# Crystals that contain selenium: volume per atom and band gap

For 8 crystals that contain selenium, the volume per atom and band gap were calculated in GPAW 26.7.0 at the PBE level and are listed in the table.

| crystal | structure | volume per atom (Å³) | band gap (eV) |
|---|---|---|---|
| Be6Te5Se | Cm | 21.783 | 2.012 |
| SrCaCu2Se4 | P4/mmm | 24.419 | 0.000 |
| InCuSe2 | Amm2 | 25.495 | 0.000 |
| Sc2Ge3Te3Se3 | C2/m | 26.102 | 0.270 |
| Sn2SeS | Pmm2 | 26.779 | 0.000 |
| Pb4SeS3 | I4/mmm | 27.746 | 0.344 |
| LiTl2Bi3Se6 | C2/m | 28.864 | 0.414 |
| Sn2TeSe | R-3m | 30.085 | 0.000 |

In this set, the volume per atom does not follow the band gap in any clear way. Among the 3 crystals that contain tellurium, the band gap averages 0.761 eV. The other crystals average 0.152 eV.